This table lists the ionisation energy, electron affinity and band gap of 9 films that contain nitrogen, which I calculated with PBE+D3(BJ) in CP2K. The geometries were relaxed with PBEsol in a separate step before I ran these calculations.

<table>
<tr><th>crystal</th><th>crystal structure</th><th>film</th><th>ionisation energy (eV)</th><th>electron affinity (eV)</th><th>band gap (eV)</th></tr>
<tr><td>Al2PN(11-20)</td><td>R3m</td><td>5.2 Å</td><td>5.308</td><td>4.51</td><td>0.80</td></tr>
<tr><td>AlGa3In2N6(10-10)</td><td>P31m</td><td>9.9 Å</td><td>5.410</td><td>4.16</td><td>1.25</td></tr>
<tr><td>In2PN(11-20)</td><td>P3m1</td><td>5.7 Å</td><td>5.178</td><td>4.56</td><td>0.62</td></tr>
<tr><td>GaAlN2(010)</td><td>Pmc2_1</td><td>16.3 Å</td><td>5.833</td><td>3.44</td><td>2.40</td></tr>
<tr><td>InN(110)</td><td>zinc blende</td><td>7.1 Å</td><td>5.270</td><td>4.60</td><td>0.67</td></tr>
<tr><td>In2AsN(11-20)</td><td>P3m1</td><td>5.8 Å</td><td>4.924</td><td>4.56</td><td>0.36</td></tr>
<tr><td>MgGeN2(11-20)</td><td>P3m1</td><td>9.6 Å</td><td>4.883</td><td>4.06</td><td>0.82</td></tr>
<tr><td>AlBPN(010)</td><td>Cm</td><td>7.7 Å</td><td>4.482</td><td>4.05</td><td>0.44</td></tr>
<tr><td>AlBN2(11-20)</td><td>P3m1</td><td>8.6 Å</td><td>5.111</td><td>2.43</td><td>2.68</td></tr>
</table>

In this table AlBN2(11-20) reaches the largest band gap, 2.68 eV, while In2AsN(11-20) has the smallest band gap, 0.36 eV. The band gap and the electron affinity tend to run against each other: where the band gap is larger, the electron affinity is mostly smaller. This does not hold for Al2PN(11-20) and AlBPN(010): Al2PN(11-20) has the larger band gap of the two, 0.80 eV against 0.44 eV, and still the larger electron affinity, 4.51 eV against 4.05 eV.